The maximum shift of a host atom, defect formation energy and outward shift of the neighbours shown here for 8 arsenic vacancies were not measured but calculated, with MACE-MPA-0 as implemented in MACE.

| crystal | crystal structure | defect | max. shift of a host atom (Å) | defect formation energy (eV) | mean outward shift of neighbours (Å) |
|---|---|---|---|---|---|
| In4Sb2AsP | R3m | As vacancy, cell of 31 atoms | 1.12 | 1.4 | -0.474 |
| Al3In4As2P5 | R3m | As vacancy (next to 3 Al and 1 In), cell of 41 atoms | 0.74 | 3.1 | -0.410 |
| Ga3In4As7 | C2 | As vacancy (next to 2 Ga and 2 In), cell of 27 atoms | 0.73 | 2.1 | -0.456 |
| Al5Ga3As8 | Cm | As vacancy (site 6 of 6), cell of 31 atoms | 0.54 | 3.2 | -0.380 |
| Ga5As2P3 | R3m | As vacancy (site 1 of 2), cell of 29 atoms | 0.44 | 2.5 | -0.415 |
| Al3InAs4 | Amm2 | As vacancy (next to 4 Al), cell of 31 atoms | 0.42 | 3.7 | -0.389 |
| In4AsP3 | I-42m | As vacancy, cell of 31 atoms | 0.40 | 2.1 | -0.386 |
| Al2Ga2As3P | P3m1 | As vacancy (next to 1 Al and 3 Ga), cell of 31 atoms | 0.34 | 3.0 | -0.167 |

The outward shift of the neighbours and the maximum shift of a host atom tended to move in opposite directions: where the outward shift of the neighbours was larger, the maximum shift of a host atom was usually smaller. A comparison of the As vacancy in Al5Ga3As8 and the As vacancy in Al3InAs4 gave a contrary result: the As vacancy in Al5Ga3As8 had a larger outward shift of the neighbours (-0.380 Å, against -0.389 Å for the As vacancy in Al3InAs4), but its maximum shift of a host atom was larger (0.54 Å, against 0.42 Å). The defect energies were calculated for neutral defects, with atoms exchanged against the pure elements.